Calculated surface energy and mean nearest-neighbour distance of films that contain indium

This table holds 7 films that contain indium. Each row gives the surface energy and mean nearest-neighbour distance, calculated with PET-OMat-S+D3(BJ) in UPET 0.3.1.

| crystal | crystal structure | film | surface energy (J/m²) | mean nearest-neighbour distance (Å) |
|---|---|---|---|---|
| Y2Sc2InN5(100) | C2/m | 9.4 Å | 3.0 | 2.166 |
| Sc3InN4(010) | C2/m | 4.9 Å | 3.0 | 2.170 |
| AlGaInN3(11-20) | P3m1 | 9.1 Å | 1.9 | 1.941 |
| ScAlIn2N4(010) | Cm | 3.4 Å | 1.5 | 1.922 |
| Al2InP3(100) | I-4m2 | 4.0 Å | 0.9 | 2.341 |
| GaIn2SbAs2(010) | Cm | 4.3 Å | 0.5 | 2.541 |
| GaInSb2(11-20) | P3m1 | 9.1 Å | 0.5 | 2.706 |

As a rule, a larger mean nearest-neighbour distance comes with a lower surface energy. The rule is a tendency, not a law. An exception is Sc3InN4(010) against ScAlIn2N4(010): Sc3InN4(010) has the larger mean nearest-neighbour distance of the two (2.170 Å against 1.922 Å), yet its surface energy of 3.0 J/m² is higher than that of ScAlIn2N4(010) (1.5 J/m²). The mean surface energy is 2.4 J/m² for the 4 crystals that contain nitrogen and 0.6 J/m² for all others.